For 12 crystals that contain chromium we have calculated the maximum zone-centre phonon frequency without LO shift, minimum optical phonon frequency and formation energy with PET-OMat-S, and the runs were done in UPET 0.3.1. The results are tabulated below. The column of mean atomic mass comes from the chemical formula, not from the calculations.

```
crystal	structure	max. phonon at Γ, no LO shift (cm⁻¹)	mean atomic mass (u)	min. optical phonon at Γ (cm⁻¹)	formation energy (eV/atom)
Na3CrI6	P-31c	214.9	88	20	-1.0239
Cr2WMoN4	Cm	654.4	55	127	-0.4621
MnCrCd2Pt2	R3m	154.1	120	42	0.1219
TaCr2WP4	Amm2	416.4	74	126	-0.5229
HfCrN2	P-3m1	515.9	65	144	-0.9279
Cr2NiSe4	spinel	264.5	68	87	-0.4495
NaCrSe2	R-3m	255.4	58	117	-0.8095
CrFeNiPt	P4mm	269.2	90	110	-0.0524
CrMo7N8	P3m1	627.4	52	-89	-0.4907
CrIn2FeCu4	R-3m	201.3	74	57	0.1840
Nb3CrC2	Cm	705.7	59	153	-0.3217
Nb2Cr2CN	P4mm	602.1	53	146	-0.4944
```

On the whole, crystals with a higher maximum zone-centre phonon frequency without LO shift have a lower mean atomic mass. The tendency is not without exceptions. It does not hold for TaCr2WP4 against NaCrSe2: maximum zone-centre phonon frequency without LO shift 416.4 cm⁻¹ against 255.4 cm⁻¹, but mean atomic mass 74 u against 58 u, so the mean atomic mass of TaCr2WP4 is higher. Another pair that goes against the trend is Nb3CrC2 and Nb2Cr2CN. The maximum zone-centre phonon frequency without LO shift of Nb3CrC2 is higher (705.7 cm⁻¹ vs 602.1 cm⁻¹), but its mean atomic mass of 59 u is higher than the 53 u of Nb2Cr2CN. The highest maximum zone-centre phonon frequency without LO shift in the table belongs to Nb3CrC2 (705.7 cm⁻¹), and the lowest to MnCrCd2Pt2 (154.1 cm⁻¹).

Negative frequencies in the phonon table stand for imaginary frequencies, which means the structure is not stable in this form.